## Density of states near the Fermi level and elastic constant C44 of crystals of three elements

For 7 crystals of three elements I give here the density of states near the Fermi level and elastic constant C44. The values come from my own calculations with PBE, run in VASP.

```
crystal                DOS within 0.2 eV of the Fermi level (states/eV per atom)  C44 (GPa)
GaIn3Br3 (Pm-3m)                                                           0.289        2.2
PdMoSi (half-Heusler)                                                      0.748       16.1
Ti3AlSi (Pm-3m)                                                            0.848       23.5
La3InN (Pm-3m)                                                             0.522       40.2
ScZn2Au (Heusler)                                                          0.332       67.2
NbAlRu2 (P4/mmm)                                                           0.310       99.5
Ta6CN2 (P312)                                                              0.305      163.2
```

Of the crystals listed, Ti3AlSi has the highest density of states near the Fermi level, 0.848 states/eV per atom, and GaIn3Br3 the lowest, 0.289 states/eV per atom. The density of states near the Fermi level does not follow the elastic constant C44 in any clear way here.